CP2K 2026.2 calculations at the PBE level gave the defect formation energy and density of states near the Fermi level of 8 point defects in crystals that contain tungsten shown in the table.

| crystal | crystal structure | defect | defect formation energy (eV) | DOS within 0.4 eV of the Fermi level (states/eV per atom) |
|---|---|---|---|---|
| TaWCN | Pmm2 | Ta vacancy, cell of 31 atoms | 5.628 | 0.207 |
| HfWO5 | Pm | O vacancy (site 3 of 5), cell of 27 atoms | 4.442 | 0.173 |
| NbWCN | Pmm2 | N vacancy, cell of 31 atoms | 3.994 | 0.258 |
| TaW3Si7Ge | Cm | W vacancy (site 2 of 3), cell of 35 atoms | 3.315 | 0.230 |
| AlWBi | I4mm | Bi-on-W antisite, cell of 27 atoms | 2.427 | 0.385 |
| Al5AuW2 | P4/mmm | Au vacancy, cell of 31 atoms | 1.033 | 0.307 |
| NbWS4 | – | W-on-Nb antisite, sheet, cell of 36 atoms | 0.541 | 0.372 |
| ZrWS2 | Pmm2 | Zr-on-W antisite, cell of 32 atoms | -3.448 | 0.511 |

The defect formation energy and the density of states near the Fermi level tend to change in opposite directions: crystals with a higher defect formation energy mostly have a lower density of states near the Fermi level. The trend is broken by the Ta vacancy in TaWCN and the O vacancy in HfWO5. With 5.628 eV, the Ta vacancy in TaWCN has a higher defect formation energy than the O vacancy in HfWO5 with 4.442 eV, but the density of states near the Fermi level of the Ta vacancy in TaWCN (0.207 states/eV per atom) is higher than that of the O vacancy in HfWO5 (0.173 states/eV per atom). The defect formation energy is highest for the Ta vacancy in TaWCN (5.628 eV) and lowest for the Zr-on-W antisite in ZrWS2 (-3.448 eV).

The energies listed are for neutral defects, where atoms are exchanged with the pure elements.